This table lists 7 crystals of space group P1 that contain sulfur. For each one it gives the effective electron mass and density. All values were calculated with r2SCAN in VASP.

\begin{tabular}{lrr}
\hline
crystal & electron mass (mₑ) & density (g/cm³) \\
\hline
SiGeSO3 & 0.518 & 2.911 \\
NaLiY2S4 & 0.479 & 3.269 \\
SiGeSe2S2 & 0.805 & 3.529 \\
Al4Cu4TeSe3S4 & 0.227 & 4.317 \\
Al2Cu2TeSeS2 & 0.227 & 4.422 \\
In2CdSeS3 & 0.198 & 4.547 \\
CdCu2GeS4 & 0.137 & 4.609 \\
\hline
\end{tabular}

Which crystal has the highest density? That's CdCu2GeS4, at 4.609 g/cm³. The lowest belongs to SiGeSO3, at 2.911 g/cm³. Put the density next to the effective electron mass. Mostly, when one goes up, the other goes down. The trend isn't perfect. Compare SiGeSe2S2 with SiGeSO3. Density: 3.529 g/cm³ and 2.911 g/cm³. Effective electron mass: 0.805 mₑ and 0.518 mₑ. So SiGeSe2S2 has the higher density, but its effective electron mass is larger. Calculations like these do not show if all these crystals can be made. Some of them exist only on paper.